# Computed values of band gap, ionisation energy and electron affinity for films with (11-20) faces that contain tin

CP2K calculations at the PBE level were carried out for 8 films with (11-20) faces that contain tin, and the resulting band gap, ionisation energy and electron affinity are tabulated below.

```
crystal,crystal structure,film,band gap (eV),ionisation energy (eV),electron affinity (eV)
Si2GeSn(11-20),P3m1,"10.3 Å, H-capped",1.121,4.639,3.5
SnPbTe2(11-20),R-3m,9.2 Å,0.778,4.697,3.9
Si2Sn(11-20),P-3m1,"6.2 Å, H-capped",1.536,4.766,3.2
GeSnTeSe(11-20),R3m,4.2 Å,1.003,4.848,3.8
Ge2SnTe2Se(11-20),P3m1,8.4 Å,0.740,4.889,4.1
Sn2SeS(11-20),R-3m,4.2 Å,1.307,4.896,3.6
Ge3Sn(11-20),R3m,"4.2 Å, H-capped",1.566,4.952,3.4
GeSn(11-20),R-3m,"4.4 Å, H-capped",1.394,5.048,3.7
```

Among the crystals listed, Ge3Sn(11-20) has the largest band gap, at 1.566 eV, and Ge2SnTe2Se(11-20) the smallest, at 0.740 eV. The electron affinity is mostly smaller where the band gap is larger. Against this trend, the electron affinity of GeSn(11-20) (3.7 eV) is larger than that of Si2GeSn(11-20) (3.5 eV), even though the band gap of GeSn(11-20) (1.394 eV) is larger than that of Si2GeSn(11-20) (1.121 eV).